## Bulk modulus and Young's modulus for crystals that contain nitrogen

For 19 crystals that contain nitrogen, I calculated the bulk modulus and Young's modulus with PET-OMat-S, using UPET 0.3.1. The values are collected below. The mean atomic mass requires no calculation beyond the formula itself.

| crystal | structure | mean atomic mass (u) | bulk modulus (GPa) | Young's modulus (GPa) |
|---|---|---|---|---|
| RuMo5N6 | P-3m1 | 55.41 | 328.40 | 454.8 |
| Si3Ge3N8 | C2 | 29.59 | 215.57 | 318.7 |
| TaWMo2N4 | Amm2 | 76.59 | 359.10 | 430.1 |
| Al2Ga2PN3 | Fmm2 | 33.30 | 138.79 | 210.3 |
| Al2GaN3 | I-4m2 | 27.62 | 183.04 | 290.5 |
| Ca6SnBiN2 | Fm-3m | 59.62 | 55.48 | 101.2 |
| TiCrWN3 | P3m1 | 54.29 | 273.88 | 249.2 |
| TaCrN2 | Pmm2 | 65.24 | 282.15 | 452.8 |
| Ti5CN4 | C2/m | 30.74 | 266.55 | 419.3 |
| TaVN2 | Pmm2 | 64.98 | 331.65 | 547.3 |
| Sc2AlN3 | Cmc2_1 | 26.49 | 153.57 | 180.2 |
| TaMo3CN | Cm | 82.47 | 253.53 | 217.2 |
| GaIn2SbN2 | Imm2 | 74.86 | 84.81 | 92.3 |
| SrMnNO2 | P4/mmm | 37.71 | 100.85 | 157.5 |
| FeN | I4/mmm | 34.93 | 216.37 | 297.1 |
| Y2Sc6CN | Fm-3m | 47.36 | 71.19 | 66.3 |
| TaNb4N5 | P-6m2 | 62.26 | 322.78 | 527.6 |
| Zr3Si3N8 | R3 | 33.57 | 147.53 | 188.3 |
| Na2PbPN | P4/mmm | 59.63 | 39.33 | 55.1 |

Of the crystals listed, TaWMo2N4 has the highest bulk modulus, at 359.10 GPa, while Na2PbPN has the lowest, at 39.33 GPa. The Young's modulus and the bulk modulus broadly rise together. Crystals with a higher Young's modulus mostly also have a higher bulk modulus. Compare Si3Ge3N8 with TiCrWN3. The Young's modulus is 318.7 GPa for Si3Ge3N8 and 249.2 GPa for TiCrWN3, so it is higher for Si3Ge3N8, yet the bulk modulus of Si3Ge3N8, 215.57 GPa, is lower than the 273.88 GPa of TiCrWN3.